**Crystals that contain gallium: longitudinal speed of sound and elastic constant C13**

The table lists longitudinal speed of sound and elastic constant C13 for 19 crystals that contain gallium, calculated with PBE in the unnamed code. Whether each of these crystals can be made is not shown by such calculations, and some are known only on paper.

| crystal | longitudinal speed of sound (km/s) | C13 (GPa) |
|---|---|---|
| Sc3GaN4 (I4/mmm) | 8.8 | 128 |
| Sc2GaN3 (P3m1) | 7.1 | 116 |
| Ga2O3 (R-3c) | 7.1 | 114 |
| ScGa3O6 (R3) | 7.3 | 111 |
| ScGaN2 (P3m1) | 7.1 | 106 |
| GaInO3 (R-3) | 6.3 | 105 |
| GaInCu2O4 (P-3m1) | 5.5 | 96 |
| GaCuO2 (P6_3/mmc) | 6.1 | 93 |
| Ba2GaSbO6 (P4/mmm) | 5.9 | 78 |
| GaInS3 (R-3) | 4.9 | 45 |
| GaInP2 (R3m) | 5.2 | 34 |
| AlGa3Sb4 (P-4m2) | 4.1 | 31 |
| GaInSb2 (P-4m2) | 3.6 | 29 |
| Ga2HgS4 (P-42m) | 3.9 | 28 |
| SrAl2GaSi (P-3m1) | 5.0 | 26 |
| Ga2InSbAs2 (P3m1) | 4.1 | 25 |
| GaAlSb2 (R3m) | 4.3 | 23 |
| GaIn2Sb2As (P3m1) | 3.7 | 22 |
| CsGaF4 (I-4m2) | 2.2 | 7 |

Longitudinal speed of sound ranges from 2.2 km/s for CsGaF4 to 8.8 km/s for Sc3GaN4. As elastic constant C13 rises, longitudinal speed of sound mostly rises too. Compare GaInSb2 with GaAlSb2. With 29 GPa, GaInSb2 has the higher elastic constant C13 (against 23 GPa), yet its longitudinal speed of sound of 3.6 km/s is lower than the 4.3 km/s of GaAlSb2. The 4 entries that contain scandium average 7.6 km/s in longitudinal speed of sound, against 4.8 km/s for all other entries.